Computed change in volume per atom and distance to the site's neighbours of point defects in crystals that contain indium

We run CHGNet 0.3.0 calculations in the chgnet package on 13 point defects in crystals that contain indium and collect their change in volume per atom and distance to the site's neighbours in the table below.

| crystal | crystal structure | defect | change in volume (%) | mean distance to neighbours (Å) |
|---|---|---|---|---|
| NbInO4 | P2/c | Ge-doped, cell of 24 atoms | −3.649 | 1.9868 |
| AlInO3 | R3c | Zn-doped, cell of 40 atoms | 2.781 | 2.1276 |
| InFeO3 | R32 | Mn-doped, cell of 40 atoms | 0.274 | 2.1368 |
| Al7InN8 | P3m1 | 3.57% Cd | 1.728 | 2.1692 |
| In3BiO6 | R3 | Mo-doped, cell of 30 atoms | −0.116 | 2.1824 |
| InAlN2 | P3m1 | Cd-doped, +1.5% biaxial strain in the (0001) plane, cell of 36 atoms | 0.204 | 2.2166 |
| Sc4AlInN6 | C2/m | Zr-doped, cell of 24 atoms | 1.124 | 2.2442 |
| AlIn3P3N | Amm2 | 16.7% Ge | 0.280 | 2.3734 |
| AlIn6As7 | Cm | Ti-doped, cell of 28 atoms | −1.328 | 2.4482 |
| MgIn2S4 | spinel | As-doped, cell of 28 atoms | 0.941 | 2.6934 |
| In6As5P | Pm | Se-doped, cell of 24 atoms | 0.864 | 2.8139 |
| GaIn3SbAs3 | Pmm2 | 8.33% Te, +1% biaxial strain in the (001) plane | 1.576 | 2.8862 |
| In4SbAs3 | P-43m | Te-doped, cell of 32 atoms | 0.307 | 2.9367 |

If we scan the distance to the site's neighbours column, Te-doped In4SbAs3 comes out on top and Ge-doped NbInO4 ends up at the bottom. Sorting by distance to the site's neighbours doesn't sort the crystals by change in volume per atom in any clear way. We get a mean distance to the site's neighbours of 2.7713 Å for the 4 crystals that contain arsenic and 2.2367 Å for all the others.